This table holds calculated effective electron mass, minimum optical phonon frequency and shear modulus for 11 crystals of space group Cm that contain oxygen. The calculations were done in VASP 6.6.1 at the PBEsol level.

```
crystal     electron mass (mₑ)  min. optical phonon at Γ (cm⁻¹)  shear modulus (GPa)
In2SiGeO7                 0.29                              104                   52
Y2SiGeO7                  0.47                               99                   52
Mg2SiSnO6                 0.40                               67                   45
Mg2Zn3CdO6                0.19                               60                   36
K2IBrO6                   0.46                               56                   16
Rb2IBrO6                  0.54                               59                   16
RbPTeH2O3                 0.60                               69                   13
Cs2IBrO6                  0.67                               52                   13
NaPTeH2O3                 0.52                               63                   12
CsPTeH2O3                 0.67                               65                   11
Cs2BrClO6                 1.01                               44                   10
```

Averaged over the 3 crystals that contain silicon, the shear modulus is 50 GPa. The remaining crystals give a mean of 16 GPa. Crystals with a larger effective electron mass mostly have a lower shear modulus. The tendency does not hold for Y2SiGeO7 and Mg2Zn3CdO6. With 0.47 mₑ against 0.19 mₑ, Y2SiGeO7 has the larger effective electron mass, but with 52 GPa against 36 GPa, its shear modulus is higher.